## Table of density, lattice parameter a and minimum optical phonon frequency for crystals of space group R3m that contain selenium

The density, lattice parameter a and minimum optical phonon frequency in this table were calculated for 11 crystals of space group R3m that contain selenium with PBE+D3(BJ). The calculations were run in VASP. The mean atomic mass is included for comparison. It follows from the formula and was not calculated.

```
crystal      density (g/cm³)   a (Å)  min. optical phonon at Γ (cm⁻¹)  mean atomic mass (u)
WTeSe                   9.79  3.3953                              141                 130.1
Hg2TeSe                 7.80  4.5057                               17                 151.9
GaBiTe2Se               7.23  4.1086                               28                 122.6
HfSeS                   7.03  3.5640                               96                  96.5
SbAsTe2Se               6.41  4.0689                               52                 106.2
SnSb2Te2Se2             6.37  4.2018                               37                 110.8
Sb2TeSe2                6.30  4.1071                               51                 105.8
ScSbTe2Se               6.00  4.0561                               46                 100.2
ScInTeSe2               5.63  3.9977                               27                  89.1
Zn2TeSe                 5.51  4.1580                               43                  84.3
Ga2SeS                  4.54  3.6820                               63                  62.6
```

Crystals with a larger lattice parameter a mostly have a lower minimum optical phonon frequency. Sb2TeSe2 goes against this trend. Its lattice parameter a is larger than that of ScInTeSe2, 4.1071 Å against 3.9977 Å. Yet its minimum optical phonon frequency is higher, 51 cm⁻¹ against 27 cm⁻¹. WTeSe shows the highest minimum optical phonon frequency in the table (141 cm⁻¹), while the lowest belongs to Hg2TeSe (17 cm⁻¹).